The table below lists lattice parameter c and minimum direct gap for 7 crystals with the wurtzite structure. All values were calculated at the TM level with VASP 6.6.1.

| crystal | c (Å) | minimum direct gap (eV) |
|---|---|---|
| MgO | 4.9953 | 3.41 |
| GaN | 5.1821 | 1.88 |
| BeO | 4.3813 | 7.62 |
| SiC | 5.0356 | 3.96 |
| AlN | 4.9773 | 4.29 |
| MgS | 6.4204 | 3.69 |
| BP | 5.2639 | 2.78 |

The lattice parameter c ranges from 4.3813 Å for BeO to 6.4204 Å for MgS. There is a tendency for the lattice parameter c to be smaller in crystals whose minimum direct gap is larger, with some exceptions. A counterexample is MgS against GaN: its minimum direct gap is larger (3.69 eV against 1.88 eV), but its lattice parameter c of 6.4204 Å is larger than the 5.1821 Å of GaN.